This table contains calculated values of the volume per atom and isotopically pure lattice thermal conductivity at 300 K for 12 crystals of three elements. The calculations were made with PET-MAD-S 1.6 in UPET.

| crystal | structure | volume per atom (Å³) | lattice thermal conductivity at 300 K, single isotopes (W/(m K)) |
|---|---|---|---|
| Sc4GaN5 | R-3m | 10.9 | 9 |
| NbGaO4 | C2/m | 12.5 | 8 |
| CuScO2 | R-3m | 12.7 | 27 |
| PbAs2O6 | P-31m | 12.8 | 7 |
| B4SbP3 | P-43m | 13.1 | 187 |
| HfSn3O8 | C222 | 13.8 | 18 |
| CaIn2O4 | spinel | 14.2 | 14 |
| BaTiO3 | P2_1/m | 17.8 | 2 |
| Zn4TeS3 | P-43m | 21.7 | 16 |
| Al5As3P2 | R3m | 21.9 | 56 |
| CaCd2As2 | P-3m1 | 24.2 | 2 |
| Zn5Cd2Se7 | R3m | 24.4 | 6 |

The volume per atom and the isotopically pure lattice thermal conductivity at 300 K do not appear to be related in any clear way here.